This table covers 11 crystals of space group Pm. Their transverse speed of sound and longitudinal speed of sound were obtained from calculations with PBEsol in GPAW.

| crystal | transverse speed of sound (km/s) | longitudinal speed of sound (km/s) |
|---|---|---|
| K2Y2S3O | 2.90 | 4.928 |
| Zn2Cd2Se3S | 1.99 | 4.037 |
| MgZn2CdO4 | 2.49 | 5.618 |
| GeSnS2 | 2.28 | 3.999 |
| Ge2TeSe | 2.28 | 3.812 |
| Al8As5P3 | 3.59 | 6.421 |
| ZnCd3Te2SeS | 1.68 | 3.483 |
| CsSrBr2Cl | 1.37 | 2.727 |
| Si10GeSn | 4.24 | 7.193 |
| Ag6AsPSe8 | 1.28 | 3.117 |
| ZnGeO2 | 1.85 | 3.269 |

Crystals with a higher transverse speed of sound generally have a higher longitudinal speed of sound as well. Take Ge2TeSe and Zn2Cd2Se3S. The transverse speed of sound of Ge2TeSe is higher, 2.28 km/s against 1.99 km/s, but its longitudinal speed of sound, 3.812 km/s, is lower than that of Zn2Cd2Se3S, 4.037 km/s. Calculations of this kind do not establish whether all of these crystals can be synthesized, and some of them exist only as theoretical structures.